What this table holds is the maximum zone-centre phonon frequency without LO shift and bulk modulus of 6 crystals of space group R-3m. None of it is measured: every value comes from r2SCAN calculations run in VASP 6.6.1.

| crystal | max. phonon at Γ, no LO shift (cm⁻¹) | bulk modulus (GPa) |
|---|---|---|
| ZrTaC2 | 696.94 | 283.11 |
| ScInN2 | 598.09 | 199.14 |
| Rh3Ge2Se2 | 310.40 | 119.29 |
| K4CdAs2 | 257.75 | 16.28 |
| GaSb | 245.95 | 51.32 |
| Rh3Pb2Te2 | 241.18 | 79.33 |

ZrTaC2 comes out with the highest maximum zone-centre phonon frequency without LO shift in the table, 696.94 cm⁻¹, while Rh3Pb2Te2 has the lowest, 241.18 cm⁻¹. The maximum zone-centre phonon frequency without LO shift and the bulk modulus go the same way on the whole, in that the higher the one, the higher the other, as a rule rather than without fail. Compare K4CdAs2 with Rh3Pb2Te2. The maximum zone-centre phonon frequency without LO shift is higher for K4CdAs2 (257.75 cm⁻¹ against 241.18 cm⁻¹), but the bulk modulus of K4CdAs2 is lower (16.28 GPa against 79.33 GPa).